### Minimum direct gaps of crystals that contain tin

The following table gives the minimum direct gaps of 15 crystals that contain tin, as calculated with HSE06@PBE in GPAW. The calculations used structures that had previously been relaxed with rev-vdW-DF2. The mean atomic mass required no calculation of the crystal and was obtained from the formula alone.

```
crystal    structure  minimum direct gap (eV)  mean atomic mass (u)
Sn2H2O          C2/m                     0.79                    51
SnAsSe3          R-3                     0.83                    86
Sn3Se5S         P3m1                     1.39                    87
GeSnPI        Pmn2_1                     1.41                    87
SiSnP2           R3m                     1.84                    52
ZnGe2SnO4         Cm                     2.13                    49
GeSn3O4         P2_1                     2.22                    62
SnPbO2        Cmc2_1                     2.46                    89
ZnSnO2        P2_1/m                     2.54                    54
SnO             Pbcm                     2.58                    67
CdSnI4          C2/m                     2.77                   123
SnPb3O4         Pmm2                     2.88                   101
CdSnBr4         C2/m                     3.56                    92
CdSnCl4         C2/m                     4.15                    62
SrSnF4        P4/nmm                     4.48                    47
```

Of the crystals in the table, SrSnF4 had the largest minimum direct gap, at 4.48 eV, and Sn2H2O the smallest, at 0.79 eV. No clear relation between the mean atomic mass and the minimum direct gap was evident in this table. Separating the 3 crystals that contain cadmium from the others gave a mean minimum direct gap of 3.49 eV for the former and 2.13 eV for the latter.